**Crystals that contain yttrium, calculated volume per atom and band gap**

This table holds calculated volume per atom and band gap of 8 crystals that contain yttrium. Method: PBEsol, program: VASP.

```
crystal	structure	volume per atom (Å³)	band gap (eV)
YAl3B2N6	P3m1	10.4	0.00
Y2Fe17C3	R-3m	11.5	0.00
YSc4N5	Immm	11.8	0.00
YCo3	R-3m	13.8	0.00
NaYCu5Ir5	Cmm2	15.5	0.00
Y2ZnPdSn4	P4/mmm	21.9	0.00
Y6AlGaC2	P4/mmm	22.4	0.00
Y5Ni2Bi	I4/mcm	24.1	0.00
```

The largest volume per atom belongs to Y5Ni2Bi (24.1 Å³), the smallest to YAl3B2N6 (10.4 Å³). Here the band gap says little about the volume per atom. Band gaps from PBEsol are usually smaller than measured ones.